### Films with (001) faces: electron affinity, surface energy and band gap

Here are the electron affinity, surface energy and band gap for 8 films with (001) faces. All values were calculated with PBEsol, using GPAW.

```
crystal       crystal structure    film  electron affinity (eV)  surface energy (J/m²)  band gap (eV)
Ge2SnO6(001)               C2/c   5.3 Å                    5.62                  1.233          1.311
SiGeO4(001)              P2_1/c   9.3 Å                    4.56                  1.870          2.601
TaNO(001)                  C2/m  19.2 Å                    4.45                  1.283          1.645
MgSiO3(001)                C2/m   5.5 Å                    3.55                  1.286          2.923
ZrO2(001)                  Pnma   6.5 Å                    3.16                  1.110          3.517
Na2SO4(001)                Fddd  15.4 Å                    2.07                  0.318          4.934
CsSbO2(001)                C2/c   4.7 Å                    1.94                  0.243          2.476
PbF2(001)            P2_12_12_1   4.0 Å                    1.64                  0.203          4.947
```

Of all the crystals here, PbF2(001) has the largest band gap (4.947 eV), while Ge2SnO6(001) has the smallest (1.311 eV). Crystals with a larger band gap mostly have a smaller electron affinity. This does not hold for MgSiO3(001) and CsSbO2(001). Although MgSiO3(001) has a larger band gap, 2.923 eV against 2.476 eV, its electron affinity of 3.55 eV is larger than the 1.94 eV of CsSbO2(001).